### Point defects in crystals that contain tantalum and their maximum shift of a host atom and outward shift of the neighbours

Using UPET 0.3.1 at the PET-MAD-S 1.6 level, we obtain the maximum shift of a host atom and outward shift of the neighbours for 10 point defects in crystals that contain tantalum. The table below summarizes them.

```
crystal,crystal structure,defect,max. shift of a host atom (Å),mean outward shift of neighbours (Å)
HfTaNbC3,Imm2,"C vacancy (site 3 of 3), cell of 29 atoms",0.13,0.081
TaSeS,–,"Se vacancy, sheet, cell of 35 atoms",0.75,0.291
TaNb2N3,P-6m2,"N vacancy (next to 6 Nb), cell of 23 atoms",0.02,0.004
TaNbCN,P3m1,"C-on-N antisite, cell of 36 atoms",0.01,-0.001
TiTaSi4,Amm2,"Ti-on-Ta antisite, cell of 30 atoms",0.04,-0.028
TaSnS2,P6_3/mmc,"Sn vacancy, cell of 31 atoms",0.02,-0.008
Ta2Al12WMo,Pmmm,"Al vacancy (site 2 of 6), cell of 31 atoms",0.07,-0.039
Ta2Si,I4/mcm,"Ta-on-Si antisite, cell of 24 atoms",0.06,0.049
TaTeF2,P4/mmm,"F vacancy, cell of 31 atoms",0.80,-0.799
TaSe2,–,"Se vacancy, sheet, cell of 35 atoms",0.49,0.449
```

Among these crystals, the F vacancy in TaTeF2 has the largest maximum shift of a host atom, 0.80 Å, and the C-on-N antisite in TaNbCN the smallest, 0.01 Å. The data reveal no systematic link between the outward shift of the neighbours and the maximum shift of a host atom.